**Maximum shift of a host atom and density of states near the Fermi level in point defects in crystals that contain palladium**

For 10 point defects in crystals that contain palladium, maximum shift of a host atom and density of states near the Fermi level were calculated with PBE, using Quantum ESPRESSO. The table gives the results.

```
crystal     crystal structure                                                      defect  max. shift of a host atom (Å)  DOS within 0.4 eV of the Fermi level (states/eV per atom)
PdSe2                    Pa-3                                Se vacancy, cell of 23 atoms                          0.155                                                       0.60
PdIrGe                 P4/nmm                         Pd-on-Ir antisite, cell of 24 atoms                          0.260                                                       0.58
NbPd2MoSi2             Pmn2_1  Si vacancy (next to 2 Mo, 3 Nb and 4 Pd), cell of 23 atoms                          0.190                                                       0.58
SrPd2Ge2               I4/mmm                         Pd-on-Ge antisite, cell of 25 atoms                          0.150                                                       0.54
Au2Pd                  I4/mmm                           Pd interstitial, cell of 28 atoms                          1.120                                                       0.50
SrPd2             cubic Laves                                Pd vacancy, cell of 23 atoms                          0.030                                                       0.44
Pd6Si2Ge                   P3                  Si vacancy (site 2 of 2), cell of 26 atoms                          0.199                                                       0.36
Li4Ga2PdPt                R3m                  Ga vacancy (8-fold site), cell of 31 atoms                          0.706                                                       0.35
PdPt3Si2                 C222                  Pt vacancy (site 2 of 3), cell of 23 atoms                          0.085                                                       0.35
Li4In2CdPd                R3m           Cd-on-Li antisite (site 2 of 4), cell of 32 atoms                          0.062                                                       0.33
```

No clear link between maximum shift of a host atom and density of states near the Fermi level appears here. The Pd interstitial in Au2Pd has the largest maximum shift of a host atom in the table, 1.120 Å. The Pd vacancy in SrPd2 has the smallest, 0.030 Å.